# Exercise: Debye temperature, shear modulus, mean nearest-neighbour distance and longitudinal speed of sound for a set of crystals of three elements

The Debye temperature, shear modulus, mean nearest-neighbour distance and longitudinal speed of sound of 7 crystals of three elements appear in the table that follows. They come from calculations with PET-MAD-S 1.6, carried out in UPET.

\begin{tabular}{lrrrrr}
\hline
crystal & structure & elastic Debye temperature (K) & shear modulus (GPa) & mean nearest-neighbour distance (Å) & longitudinal speed of sound (km/s) \\
\hline
Hg4SeS3 & P-43m & 143.94 & 12.37 & 2.59 & 3.012 \\
Pb3Se2S & P-3m1 & 189.41 & 23.85 & 3.04 & 3.234 \\
Sn2TeSe & P4/mmm & 204.51 & 22.55 & 3.11 & 3.450 \\
Sn3PbSe4 & Pm-3m & 212.29 & 24.58 & 3.04 & 3.545 \\
LiSbS3 & R3c & 329.74 & 27.18 & 2.48 & 4.841 \\
Sc3ZrN4 & Pm-3m & 848.42 & 173.82 & 2.26 & 9.316 \\
Sc2VN3 & P-3m1 & 885.70 & 168.83 & 2.15 & 9.718 \\
\hline
\end{tabular}

As a general tendency, where the shear modulus is higher, the mean nearest-neighbour distance is smaller. Compare Pb3Se2S with Hg4SeS3: Pb3Se2S has the higher shear modulus, 23.85 GPa as against 12.37 GPa, and yet its mean nearest-neighbour distance (3.04 Å) is larger than that of Hg4SeS3 (2.59 Å). Of all the crystals listed, Sn2TeSe has the largest mean nearest-neighbour distance (3.11 Å) and Sc2VN3 the smallest (2.15 Å).